### Overview of band gap and density in crystals of space group C2

This table collects 8 crystals of space group C2. Their band gap and density were calculated with SIESTA at the AM05 level.

| crystal | band gap (eV) | density (g/cm³) |
|---|---|---|
| YHf2InO7 | 3.475 | 6.507 |
| Ga3In5Se8 | 0.546 | 5.521 |
| Ga3In5S8 | 0.438 | 4.528 |
| Ga3In5Te8 | 0.168 | 6.087 |
| GaIn10Ge | 0.000 | 7.158 |
| GaIn10Sn | 0.000 | 7.211 |
| CoNiCu | 0.000 | 9.479 |
| Nb3WSi2 | 0.000 | 9.241 |

Crystals with a larger band gap tend to have a lower density, though not in every case. An example that goes the other way: the band gap of YHf2InO7 (3.475 eV) is larger than that of Ga3In5S8 (0.438 eV), and still YHf2InO7 has a higher density, 6.507 g/cm³ compared with 4.528 g/cm³. Along Ga3In5S8 0.438 eV, Ga3In5Se8 0.546 eV, Ga3In5Te8 0.168 eV, where one element descends its group, the band gap changes direction rather than moving steadily.